This table gives 11 crystals with the rutile structure and their volume per atom and lattice parameter c. All values come from SCAN calculations run in VASP.

<table>
<tr><th>crystal</th><th>volume per atom (Å³)</th><th>c (Å)</th></tr>
<tr><td>MoSe2</td><td>21.269</td><td>3.36</td></tr>
<tr><td>SnO2</td><td>12.048</td><td>3.20</td></tr>
<tr><td>SnBr2</td><td>36.182</td><td>4.40</td></tr>
<tr><td>WO2</td><td>10.920</td><td>2.66</td></tr>
<tr><td>IrSe2</td><td>20.252</td><td>3.88</td></tr>
<tr><td>MgCl2</td><td>21.527</td><td>3.70</td></tr>
<tr><td>MoS2</td><td>18.394</td><td>3.24</td></tr>
<tr><td>SnS2</td><td>23.386</td><td>3.78</td></tr>
<tr><td>SnSe2</td><td>27.818</td><td>3.98</td></tr>
<tr><td>SiO2</td><td>7.767</td><td>2.67</td></tr>
<tr><td>RuO2</td><td>10.368</td><td>3.11</td></tr>
</table>

The smallest volume per atom is found for SiO2, with 7.767 Å³. The largest is found for SnBr2, with 36.182 Å³. Most crystals with a larger volume per atom also show a larger lattice parameter c. The tendency does not hold for MgCl2 and IrSe2. The volume per atom of MgCl2 is larger: 21.527 Å³ against 20.252 Å³. But its lattice parameter c is smaller: 3.70 Å against 3.88 Å. Going down the group gives the series SnO2 12.048 Å³, SnS2 23.386 Å³, SnSe2 27.818 Å³. The volume per atom grows at every step. Averaged over the 4 crystals that contain oxygen, the volume per atom is 10.276 Å³. Averaged over the others, it is 24.118 Å³.